# Formation energy and mean nearest-neighbour distance of crystals of space group P4/mmm

We calculated the formation energy and mean nearest-neighbour distance of 8 crystals of space group P4/mmm at the PBEsol level with VASP. The values are listed in the table below.

```json
[
  {"crystal": "Mg6AuPd", "formation energy (eV/atom)": -0.3397, "mean nearest-neighbour distance (Å)": 2.943},
  {"crystal": "SrHf3O6", "formation energy (eV/atom)": -2.7906, "mean nearest-neighbour distance (Å)": 2.182},
  {"crystal": "Cs2InAgI6", "formation energy (eV/atom)": -1.0323, "mean nearest-neighbour distance (Å)": 3.133},
  {"crystal": "FeNi3", "formation energy (eV/atom)": -0.0257, "mean nearest-neighbour distance (Å)": 2.456},
  {"crystal": "Cd2TeSe", "formation energy (eV/atom)": -0.3289, "mean nearest-neighbour distance (Å)": 2.913},
  {"crystal": "Fe2Ni9Pt", "formation energy (eV/atom)": -0.0689, "mean nearest-neighbour distance (Å)": 2.456},
  {"crystal": "NiIr", "formation energy (eV/atom)": 0.0474, "mean nearest-neighbour distance (Å)": 2.569},
  {"crystal": "Sr2GePbO6", "formation energy (eV/atom)": -1.9816, "mean nearest-neighbour distance (Å)": 2.103}
]
```

The mean nearest-neighbour distance ranges from 2.103 Å for Sr2GePbO6 to 3.133 Å for Cs2InAgI6. The data do not reveal any clear connection between the mean nearest-neighbour distance and the formation energy.